## Calculated maximum shift of a host atom, density of states near the Fermi level and outward shift of the neighbours for vanadium vacancies

Table of maximum shift of a host atom, density of states near the Fermi level and outward shift of the neighbours for 14 vanadium vacancies. The calculations were done in the unnamed plane-wave code with r2SCAN.

```json
[
  {"crystal": "VAlCo2", "crystal structure": "Heusler", "defect": "V vacancy, cell of 31 atoms", "max. shift of a host atom (Å)": 0.07, "DOS within 0.4 eV of the Fermi level (states/eV per atom)": 0.479, "mean outward shift of neighbours (Å)": 0.07},
  {"crystal": "V4W3", "crystal structure": "I4/mmm", "defect": "V vacancy (site 2 of 2), cell of 34 atoms", "max. shift of a host atom (Å)": 0.09, "DOS within 0.4 eV of the Fermi level (states/eV per atom)": 1.011, "mean outward shift of neighbours (Å)": -0.07},
  {"crystal": "TiVSi2Ge2", "crystal structure": "F222", "defect": "V vacancy, cell of 35 atoms", "max. shift of a host atom (Å)": 0.13, "DOS within 0.4 eV of the Fermi level (states/eV per atom)": 0.381, "mean outward shift of neighbours (Å)": -0.04},
  {"crystal": "VSi2", "crystal structure": "P6_422", "defect": "V vacancy, cell of 26 atoms", "max. shift of a host atom (Å)": 0.11, "DOS within 0.4 eV of the Fermi level (states/eV per atom)": 0.400, "mean outward shift of neighbours (Å)": -0.03},
  {"crystal": "Ta2VN3", "crystal structure": "P3", "defect": "V vacancy (6-fold site), cell of 35 atoms", "max. shift of a host atom (Å)": 0.10, "DOS within 0.4 eV of the Fermi level (states/eV per atom)": 0.212, "mean outward shift of neighbours (Å)": 0.08},
  {"crystal": "V15Ru", "crystal structure": "Pm-3m", "defect": "V vacancy (site 4 of 4), cell of 31 atoms", "max. shift of a host atom (Å)": 0.17, "DOS within 0.4 eV of the Fermi level (states/eV per atom)": 1.331, "mean outward shift of neighbours (Å)": -0.13},
  {"crystal": "TaVC2", "crystal structure": "R-3m", "defect": "V vacancy, cell of 27 atoms", "max. shift of a host atom (Å)": 0.10, "DOS within 0.4 eV of the Fermi level (states/eV per atom)": 0.357, "mean outward shift of neighbours (Å)": 0.06},
  {"crystal": "TaNbVN3", "crystal structure": "P-6", "defect": "V vacancy, cell of 35 atoms", "max. shift of a host atom (Å)": 0.08, "DOS within 0.4 eV of the Fermi level (states/eV per atom)": 0.242, "mean outward shift of neighbours (Å)": 0.08},
  {"crystal": "V5Ga2C3", "crystal structure": "R-3m", "defect": "V vacancy (site 3 of 3), cell of 39 atoms", "max. shift of a host atom (Å)": 0.07, "DOS within 0.4 eV of the Fermi level (states/eV per atom)": 0.467, "mean outward shift of neighbours (Å)": -0.01},
  {"crystal": "ZrVP", "crystal structure": "Pnma", "defect": "V vacancy, cell of 23 atoms", "max. shift of a host atom (Å)": 0.07, "DOS within 0.4 eV of the Fermi level (states/eV per atom)": 0.483, "mean outward shift of neighbours (Å)": 0.01},
  {"crystal": "VCoNiSi3", "crystal structure": "R3m", "defect": "V vacancy (4-fold site), cell of 35 atoms", "max. shift of a host atom (Å)": 0.13, "DOS within 0.4 eV of the Fermi level (states/eV per atom)": 0.312, "mean outward shift of neighbours (Å)": 0.08},
  {"crystal": "Ta3V3B4", "crystal structure": "P2/m", "defect": "V vacancy (6-fold site), cell of 29 atoms", "max. shift of a host atom (Å)": 0.11, "DOS within 0.4 eV of the Fermi level (states/eV per atom)": 0.428, "mean outward shift of neighbours (Å)": 0.08},
  {"crystal": "Ta2VB6", "crystal structure": "R-3m", "defect": "V vacancy, cell of 35 atoms", "max. shift of a host atom (Å)": 0.03, "DOS within 0.4 eV of the Fermi level (states/eV per atom)": 0.317, "mean outward shift of neighbours (Å)": -0.03},
  {"crystal": "TaV2", "crystal structure": "cubic Laves", "defect": "V vacancy, cell of 23 atoms", "max. shift of a host atom (Å)": 0.16, "DOS within 0.4 eV of the Fermi level (states/eV per atom)": 1.132, "mean outward shift of neighbours (Å)": -0.14}
]
```

Of all crystals in the table, the V vacancy in V15Ru has the highest density of states near the Fermi level (1.331 states/eV per atom) and the V vacancy in Ta2VN3 the lowest density of states near the Fermi level (0.212 states/eV per atom). There is a general tendency for a larger outward shift of the neighbours to come with a lower density of states near the Fermi level. Not every pair follows it. For the V vacancy in VAlCo2 the outward shift of the neighbours is 0.07 Å and for the V vacancy in Ta2VB6 it is −0.03 Å, but the density of states near the Fermi level of the V vacancy in VAlCo2 (0.479 states/eV per atom) is higher than that of the V vacancy in Ta2VB6 (0.317 states/eV per atom). Same story for the V vacancy in ZrVP versus the V vacancy in TiVSi2Ge2. The outward shift of the neighbours of the V vacancy in ZrVP is larger, 0.01 Å compared with −0.04 Å, but its density of states near the Fermi level is higher, at 0.483 states/eV per atom against 0.381 states/eV per atom for the V vacancy in TiVSi2Ge2.